I used UPET with PET-OMat-S to calculate the distance to the site's neighbours and change in volume per atom of the 8 point defects in crystals that contain cadmium in this table.

```json
[
  {"crystal": "CdHg2Te2Se", "crystal structure": "P3m1", "defect": "N-doped, cell of 24 atoms", "mean distance to neighbours (Å)": 2.249, "change in volume (%)": -4.69},
  {"crystal": "Mg3ZnCd2Se6", "crystal structure": "Cm", "defect": "5.56% P", "mean distance to neighbours (Å)": 2.459, "change in volume (%)": -0.30},
  {"crystal": "RbCdF3", "crystal structure": "cubic perovskite", "defect": "Ag-doped, cell of 35 atoms", "mean distance to neighbours (Å)": 2.267, "change in volume (%)": -0.27},
  {"crystal": "Zn2CdO3", "crystal structure": "Cm", "defect": "8.33% Mn", "mean distance to neighbours (Å)": 2.075, "change in volume (%)": 0.72},
  {"crystal": "CdTe", "crystal structure": "wurtzite", "defect": "12.5% Bi, −3% biaxial strain in the (0001) plane", "mean distance to neighbours (Å)": 2.855, "change in volume (%)": 1.09},
  {"crystal": "CdHg4S5", "crystal structure": "Imm2", "defect": "20% As", "mean distance to neighbours (Å)": 2.646, "change in volume (%)": 2.00},
  {"crystal": "CdO", "crystal structure": "rock salt", "defect": "3.7% As", "mean distance to neighbours (Å)": 2.595, "change in volume (%)": 2.56},
  {"crystal": "ZnCdTe2", "crystal structure": "P-4m2", "defect": "25% Bi", "mean distance to neighbours (Å)": 3.055, "change in volume (%)": 4.27}
]
```

On the whole, the distance to the site's neighbours is larger where the change in volume per atom is larger. An exception is Zn2CdO3 with 8.33% Mn: its change in volume per atom is larger than that of Mg3ZnCd2Se6 with 5.56% P (0.72 % against −0.30 %), yet its distance to the site's neighbours is smaller (2.075 Å against 2.459 Å).